Results for crystals that contain rhodium: formation energies

Below are formation energies for 12 crystals that contain rhodium. These are calculated values, obtained with PBE in SIESTA 5.4.2. Mean atomic masses are given from the formula and are not calculation results.

```
crystal       structure  formation energy (eV/atom)  mean atomic mass (u)
RhH3               R-3c                        0.07                  26.5
PtRhRu2            P3m1                        0.03                 125.0
CoPt2Rh            C2/m                        0.00                 138.0
CdRh2Ge2Pb           Cm                       -0.15                 111.8
Li4ZnRh2Pb          R3m                       -0.29                  63.3
Ti2Zn3Rh3          Fmmm                       -0.60                  75.1
RhO2           I4_1/amd                       -0.63                  45.0
Al3CuPtRh3         P4mm                       -0.87                  81.0
Al6CoRh3Ru2        Pmmm                       -0.87                  61.0
Al2RhRu          P4/mmm                       -0.88                  64.5
La3Rh3Sn2Sb        Amm2                       -0.89                 120.5
Al6NiRh3IrRu       Fmmm                       -0.96                  68.6
```

No clear link between the mean atomic mass and the formation energy is seen here. Li4ZnRh2Pb and Al2RhRu are close in mean atomic mass (63.3 u, 64.5 u) but not in formation energy (-0.29 eV/atom, -0.88 eV/atom).

The mean formation energy is -0.90 eV/atom for crystals that contain aluminium, of which there are 4. For the rest it is -0.31 eV/atom. For RhH3 the formation energy is 0.07 eV/atom, the highest value here. For Al6NiRh3IrRu it is -0.96 eV/atom, the lowest value.